## Volume per atom and density for a set of elemental crystals

We calculated the volume per atom and density of 11 elemental crystals with PBEsol in the unnamed plane-wave code and give the results in the table.

| crystal | structure | volume per atom (Å³) | density (g/cm³) |
|---|---|---|---|
| H | P6_3/mmc | 16.09 | 0.10 |
| Li | P6_3/mmc | 20.20 | 0.57 |
| B | Pnnm | 6.89 | 2.60 |
| Sr | I4/mmm | 50.85 | 2.86 |
| Ti | Pm-3n | 16.67 | 4.77 |
| Sn | fcc | 26.49 | 7.44 |
| Sn | C2/m | 26.25 | 7.51 |
| Te | P6/mmm | 27.46 | 7.72 |
| Sb | bcc | 25.93 | 7.80 |
| Tc | fcc | 14.07 | 11.45 |
| Pd | Pm-3n | 14.95 | 11.82 |

The densities do not follow the volumes per atom in any clear way in these data. The density of a crystal follows from two numbers: the mean atomic mass in u and the volume per atom in Å³. Their ratio, times 1.6605, is the density in g/cm³. The volume per atom is largest for Sr (50.85 Å³) and smallest for B (6.89 Å³).